Calculated values of ionisation energy, electron affinity and minimum direct gap across films that contain silicon

This table summarises the ionisation energy, electron affinity and minimum direct gap of 12 films that contain silicon. Each value comes from a PBE calculation run in Quantum ESPRESSO 7.5.

```
crystal,crystal structure,film,ionisation energy (eV),electron affinity (eV),minimum direct gap (eV)
Li2CdSiGe2(11-20),R3m,4.3 Å,3.910,3.46,0.509
SiPb(11-20),wurtzite,8.8 Å,4.600,4.27,0.611
Zn3Si2GeN6(10-10),P31m,9.4 Å,5.144,4.41,0.730
Si2GeC(100),Pmn2_1,6.9 Å,4.811,4.44,0.764
SiGe3(10-10),P6_3mc,"10.4 Å, H-capped",4.455,3.66,0.832
ZnSiN2(11-20),P3m1,9.2 Å,5.176,4.11,1.064
Si3GeSn2(11-20),P3m1,"6.3 Å, H-capped",4.737,3.37,1.401
SiGeSn2(11-20),R3m,"4.3 Å, H-capped",4.971,3.34,1.919
Si2SeO3(0001),–,"7 Å, Se at the surface",6.413,4.09,2.328
SiGeO4(001),P2_1/c,7.1 Å,7.179,4.14,3.042
SiGeN2O(100),P2_1,19.3 Å,6.762,3.82,3.048
BeSiN2(110),I-42d,5.8 Å,6.240,3.28,3.074
```

The ionisation energy ranges from 3.910 eV for Li2CdSiGe2(11-20) to 7.179 eV for SiGeO4(001). The minimum direct gap and the ionisation energy broadly move together: crystals with a larger minimum direct gap mostly show a higher ionisation energy. For Si3GeSn2(11-20) and Zn3Si2GeN6(10-10) the pattern is reversed: Si3GeSn2(11-20) has the larger minimum direct gap (1.401 eV vs 0.730 eV) but the lower ionisation energy (4.737 eV vs 5.144 eV). The comparison of SiGeSn2(11-20) with ZnSiN2(11-20) also runs counter to the trend. With 1.919 eV, SiGeSn2(11-20) has the larger minimum direct gap (the value for ZnSiN2(11-20) is 1.064 eV), but its ionisation energy of 4.971 eV is lower than the 5.176 eV obtained for ZnSiN2(11-20). For the 3 entries that contain oxygen, the mean ionisation energy comes to 6.785 eV. For all other entries it is 4.894 eV.